Formation energy and minimum direct gap of crystals that contain silver

Calculations with PBE in Quantum ESPRESSO 7.5 gave formation energy and minimum direct gap for 12 crystals that contain silver, as tabulated below.

```
crystal             formation energy (eV/atom)  minimum direct gap (eV)
Cu3Ag3N2 (P-4m2)                         0.545                     0.58
Mn2InAgTe4 (I-42m)                      -0.220                     1.12
Ag3I2Br (P-6m2)                         -0.275                     0.84
Ag2BrCl (P4/nmm)                        -0.419                     2.13
KIn2AgTe4 (I-4)                         -0.420                     0.46
Zn2InAgSe4 (I-42m)                      -0.550                     0.38
AgAuF4 (I4/mcm)                         -1.112                     1.15
NaAgCl2 (P4/mmm)                        -1.152                     3.23
K3Cr2AgO8 (P-3m1)                       -1.805                     2.35
HfAg2WO6 (C2)                           -1.889                     1.40
LiTaNbAgO6 (R3)                         -2.261                     2.33
KAgSiF6 (F-43m)                         -2.647                     3.29
```

The table shows a tendency for formation energy to be lower where minimum direct gap is larger. An exception: Mn2InAgTe4 has a minimum direct gap of 1.12 eV against 0.38 eV for Zn2InAgSe4, so the larger value, but a formation energy of -0.220 eV/atom against -0.550 eV/atom, which is higher.

Another exception: Ag3I2Br has a larger minimum direct gap than KIn2AgTe4 (0.84 eV versus 0.46 eV), while its formation energy is higher (-0.275 eV/atom versus -0.420 eV/atom). Of the crystals, 3 contain oxygen. Their formation energy averages -1.985 eV/atom, against -0.694 eV/atom for the remainder.